### A table of Fermi velocity, density of states near the Fermi level, formation energy and lattice parameter a for crystals with the half-Heusler structure that contain arsenic

For 10 crystals with the half-Heusler structure that contain arsenic, the Fermi velocity, density of states near the Fermi level, formation energy and lattice parameter a were calculated with PBEsol using VASP, and the results are given below.

```
crystal  mean Fermi velocity (×10⁵ m/s)  DOS within 0.2 eV of the Fermi level (states/eV per atom)  formation energy (eV/atom)  a (Å)
MnPtAs                              6.4                                                        0.3                       −0.21  5.924
ZnInAs                              8.5                                                        0.3                        0.14  6.518
MgNiAs                              5.8                                                        0.5                       −0.43  5.721
PdSiAs                              6.9                                                        0.5                       −0.18  5.931
NiSiAs                              5.8                                                        0.6                       −0.19  5.626
FeSiAs                              3.8                                                        0.7                       −0.18  5.490
VNiAs                               1.5                                                        0.9                       −0.21  5.541
HfCoAs                              1.3                                                        1.1                       −0.25  5.848
NiReAs                              1.9                                                        1.3                        0.67  5.603
TmNiAs                              0.6                                                        3.1                       −0.78  5.992
```

As a tendency, the Fermi velocity decreases as the density of states near the Fermi level increases, so crystals with a higher density of states near the Fermi level mostly show a lower Fermi velocity. PdSiAs and MnPtAs break the pattern. The density of states near the Fermi level is 0.5 states/eV per atom for PdSiAs and 0.3 states/eV per atom for MnPtAs, yet the Fermi velocity of PdSiAs, 6.9 ×10⁵ m/s, is higher than the 6.4 ×10⁵ m/s of MnPtAs.